Computed maximum atomic spin moment and lattice parameter a for a set of crystals of the Cu3Au type

Using VASP 6.6.1 with r2SCAN, we calculated the maximum atomic spin moment and lattice parameter a of 16 crystals of the Cu3Au type. The table summarizes the values.

<table>
<tr><th>crystal</th><th>max. spin moment of an atom (μB)</th><th>a (Å)</th></tr>
<tr><td>Ni3Pd</td><td>0.834</td><td>3.610</td></tr>
<tr><td>Co3Au</td><td>2.008</td><td>3.701</td></tr>
<tr><td>Fe3Sn</td><td>2.768</td><td>3.825</td></tr>
<tr><td>MnPt3</td><td>4.043</td><td>3.911</td></tr>
<tr><td>Co3W</td><td>0.458</td><td>3.559</td></tr>
<tr><td>GdPt3</td><td>6.793</td><td>4.120</td></tr>
<tr><td>MnCo3</td><td>3.568</td><td>3.609</td></tr>
<tr><td>EuSn3</td><td>6.485</td><td>4.742</td></tr>
<tr><td>V3Zn</td><td>0.494</td><td>3.773</td></tr>
<tr><td>CoNi3</td><td>1.981</td><td>3.485</td></tr>
<tr><td>Mn3Pb</td><td>3.943</td><td>4.178</td></tr>
<tr><td>Fe3Si</td><td>2.605</td><td>3.595</td></tr>
<tr><td>GdSn3</td><td>6.832</td><td>4.711</td></tr>
<tr><td>Fe3Ge</td><td>2.711</td><td>3.666</td></tr>
<tr><td>CrAl3</td><td>3.064</td><td>3.893</td></tr>
<tr><td>VAu3</td><td>2.676</td><td>4.093</td></tr>
</table>

The lattice parameter a and the maximum atomic spin moment mostly move in the same direction. A crystal with a larger lattice parameter a usually also has a larger maximum atomic spin moment. Compare V3Zn and MnCo3: the lattice parameter a is larger for V3Zn (3.773 Å as opposed to 3.609 Å), yet the maximum atomic spin moment of V3Zn is smaller, at 0.494 μB against 3.568 μB. A further exception appears for Ni3Pd and Fe3Si. Although the lattice parameter a of Ni3Pd (3.610 Å) is larger than that of Fe3Si (3.595 Å), the maximum atomic spin moment of Ni3Pd, 0.834 μB, is smaller than the 2.605 μB found for Fe3Si. Of the crystals in the table, GdSn3 has the largest maximum atomic spin moment, at 6.832 μB, and Co3W has the smallest, at 0.458 μB. The 3 crystals that contain tin have a mean maximum atomic spin moment of 5.362 μB. For the others, the mean is 2.706 μB.